## Calculated volume per atom and density for crystals of four elements

The table holds calculated volume per atom and density. It covers 20 crystals of four elements. The calculations used r2SCAN+rVV10 in VASP 6.6.1. The mean atomic mass is taken directly from the formula.

```
crystal      structure  mean atomic mass (u)  volume per atom (Å³)  density (g/cm³)
CrMoCN            P3m1                 43.49                   9.2              7.8
Li3Ni3RuO8        R-3m                 28.40                   9.2              5.1
MgAgBO3       P6_3/mmc                 31.83                  10.4              5.1
Zr2Ti4NbN7        R-3m                 40.35                  10.4              6.5
TiTaNb5N7         I4mm                 56.53                  10.7              8.8
BaCaTi2O6         Amm2                 36.91                  12.2              5.0
NaHf2BiO6        Fm-3m                 68.49                  13.4              8.5
NaAuC2N2           R-3                 45.33                  16.6              4.5
InCoAgAu         I-4m2                119.65                  16.8             11.8
Ga2InSbN2         Imm2                 67.34                  16.9              6.6
Al2GaAs2N         P3m1                 47.92                  18.3              4.3
ReWTe2S2         P-6m2                114.89                  21.8              8.7
TiWTeSe3         P-3m1                 99.37                  22.8              7.2
Ge4Sn4SeS7          P1                 66.80                  23.2              4.8
GeBi2Sb2S7        P3m1                 79.88                  24.2              5.5
WMo3Te6Se2        P3m1                116.27                  24.4              7.9
ZrHf3Te2Se6         Pm                112.98                  27.0              6.9
ScInAsCl           R3m                 67.54                  29.1              3.9
Ga2In3Sb4As        R3m                104.59                  30.9              5.6
ScIn2Bi2As       P-6m2                127.91                  35.1              6.1
```

In most cases a larger volume per atom goes with a higher mean atomic mass. This is a tendency, not a law. An exception: ScInAsCl has a larger volume per atom than InCoAgAu (29.1 Å³ against 16.8 Å³). Its mean atomic mass is lower all the same (67.54 u against 119.65 u). The mean volume per atom is 28.4 Å³ for the 4 crystals that contain arsenic, and 16.8 Å³ for the rest.